## Calculated distance to the site's neighbours, change in volume per atom and substitution energy of indium-doped crystals

We ran MACE-MPA-0 calculations in MACE 0.3.16 for 9 indium-doped crystals. The table shows the resulting distance to the site's neighbours, change in volume per atom and substitution energy.

| crystal | crystal structure | defect | mean distance to neighbours (Å) | change in volume (%) | substitution energy (eV) |
|---|---|---|---|---|---|
| Ni4Pd3SiGe4 | I4mm | In-doped, cell of 24 atoms | 2.74 | 3.17 | 1.2 |
| Si5GeN8 | Pm | In-doped, cell of 28 atoms | 2.04 | 4.61 | 5.5 |
| AlGa | Aem2 | In-doped, cell of 32 atoms | 2.87 | 1.46 | 0.3 |
| NiSi2 | fluorite | In-doped, cell of 48 atoms | 2.70 | 3.65 | 4.6 |
| AlAgHg2S4 | I-42m | In-doped, cell of 32 atoms | 2.53 | 0.13 | -0.6 |
| Si5SnC6 | P3m1 | In-doped, cell of 36 atoms | 2.18 | 2.69 | 2.7 |
| Si3Ge11 | R3m | In-doped, cell of 42 atoms | 2.61 | 1.53 | 0.7 |
| AlRu2Mo | Heusler | In-doped, cell of 32 atoms | 2.76 | 1.50 | 1.8 |
| SnO2 | Pbcn | In-doped, cell of 24 atoms | 2.17 | 0.76 | 1.3 |

Crystals with a larger change in volume per atom mostly have a higher substitution energy as well. Not all crystals follow this. In-doped Ni4Pd3SiGe4 has a larger change in volume per atom than In-doped AlRu2Mo, 3.17 % against 1.50 %. Its substitution energy, 1.2 eV, is still lower than the 1.8 eV of In-doped AlRu2Mo. In-doped Si3Ge11 and In-doped SnO2 break the trend too. The change in volume per atom is 1.53 % for In-doped Si3Ge11 and 0.76 % for In-doped SnO2, so it is larger for In-doped Si3Ge11. The substitution energy is 0.7 eV for In-doped Si3Ge11 and 1.3 eV for In-doped SnO2, so In-doped Si3Ge11's substitution energy is lower. The 5 crystals that contain silicon have a mean substitution energy of 2.9 eV. For the others, the mean is 0.7 eV.

Each defect is neutral. The energies assume atoms are exchanged with the pure elements.